The density and volume per atom of 14 crystals of space group P-3m1 were computed in the unnamed plane-wave code at the PBE level and are listed here. Unlike the other columns, the mean atomic mass follows directly from the formula.

| crystal | density (g/cm³) | volume per atom (Å³) | mean atomic mass (u) |
|---|---|---|---|
| Ta3P2 | 11.81 | 17.00 | 121.0 |
| Bi3Sb2 | 8.35 | 34.61 | 174.1 |
| Zr2Pd2Te3 | 7.83 | 23.56 | 111.2 |
| Cd3N2 | 7.72 | 15.71 | 73.0 |
| ZnSn2N2 | 6.59 | 16.68 | 66.2 |
| ZrTi2N3 | 6.08 | 10.43 | 38.2 |
| Ga3Sb | 6.07 | 22.63 | 82.7 |
| LaAl2Sb2 | 5.15 | 28.13 | 87.3 |
| Ge | 5.05 | 23.88 | 72.6 |
| MgCd2SO2 | 4.86 | 17.85 | 52.2 |
| Y2SiF2 | 4.29 | 18.89 | 48.8 |
| Sc5AlN6 | 4.23 | 10.98 | 28.0 |
| Li2Br3 | 3.50 | 24.06 | 50.7 |
| CrC5 | 3.14 | 9.88 | 18.7 |

Of all entries, Ta3P2 reaches the highest density (11.81 g/cm³) and CrC5 the lowest (3.14 g/cm³). Crystals with a higher density mostly have a higher mean atomic mass as well.

Compare ZnSn2N2 with LaAl2Sb2: the density is 6.59 g/cm³ against 5.15 g/cm³, while the mean atomic mass is 66.2 u against 87.3 u, so ZnSn2N2 has the lower mean atomic mass despite the higher density. LaAl2Sb2 is less dense than ZnSn2N2 although its atoms are heavier. The reason is volume: each atom of LaAl2Sb2 occupies 28.13 Å³, against 16.68 Å³ for ZnSn2N2. Since density is mean atomic mass over volume per atom, the extra volume outweighs the extra mass.